**Calculated distance to the site's neighbours, maximum gap near the Fermi level and change in volume per atom for point defects in crystals that contain zinc**

Here are 15 point defects in crystals that contain zinc with their distance to the site's neighbours, maximum gap near the Fermi level and change in volume per atom, calculated with PBEsol using VASP 6.6.1.

\begin{tabular}{lrrrrr}
\hline
crystal & crystal structure & defect & mean distance to neighbours (Å) & max. gap near the Fermi level (eV) & change in volume (\%) \\
\hline
CdZnS2 & P3m1 & 12.5\% I & 2.9263 & 1.1 & 7.602 \\
ZnBeSi2As4 & I-4 & Hg-doped, cell of 32 atoms & 2.5547 & 1.0 & 1.468 \\
ZnN2O6 & Pa-3 & Ge-doped, cell of 36 atoms & 1.6925 & 3.0 & 4.373 \\
MgZn2CdS4 & P3m1 & In-doped, cell of 32 atoms & 2.5455 & 1.6 & 1.138 \\
ZnIn4CdS8 & I-4m2 & Sn-doped, cell of 28 atoms & 2.6547 & 0.7 & 0.728 \\
ZnGa2O4 & spinel & In-doped, cell of 28 atoms & 2.0828 & 1.8 & 3.782 \\
Zn3AlInO6 & R3m & 4.17\% Cl & 2.3452 & 1.2 & 3.005 \\
Zn2BeCd3S6 & P3m1 & Ag-doped, cell of 36 atoms & 2.4405 & 1.3 & -1.011 \\
Zn2SeS & R3m & Mg-doped, cell of 28 atoms & 2.4802 & 1.5 & 1.245 \\
Zn6WTeN8 & Pm & 12.5\% C & 2.0187 & 1.0 & 0.826 \\
ScZnInO4 & R3m & Si-doped, cell of 28 atoms & 1.8734 & 1.5 & -3.108 \\
Zn4CdS5 & I-4m2 & 25\% Li & 2.4376 & 2.0 & 0.719 \\
ZnCdSe2 & P-4m2 & Mg-doped, cell of 32 atoms & 2.5697 & 0.8 & 0.954 \\
Zn3Cd2Te5 & I-4m2 & 10\% I & 2.9153 & 0.8 & 2.754 \\
ZnS & zinc blende & 25\% P & 2.3046 & 1.9 & 0.471 \\
\hline
\end{tabular}

The largest maximum gap near the Fermi level belongs to Ge-doped ZnN2O6 (3.0 eV), while Sn-doped ZnIn4CdS8 has the smallest (0.7 eV). Broadly speaking, a crystal with a larger distance to the site's neighbours has a smaller maximum gap near the Fermi level, but the pattern is not strict. In-doped MgZn2CdS4 doesn't follow this. Its distance to the site's neighbours is larger than that of Zn6WTeN8 with 12.5% C (2.5455 Å against 2.0187 Å), yet its maximum gap near the Fermi level, 1.6 eV, is larger than the 1.0 eV of Zn6WTeN8 with 12.5% C. Another case is Zn4CdS5 with 25% Li, which has a larger distance to the site's neighbours than Si-doped ScZnInO4 (2.4376 Å vs. 1.8734 Å) and still ends up with a larger maximum gap near the Fermi level: 2.0 eV, compared with 1.5 eV for Si-doped ScZnInO4.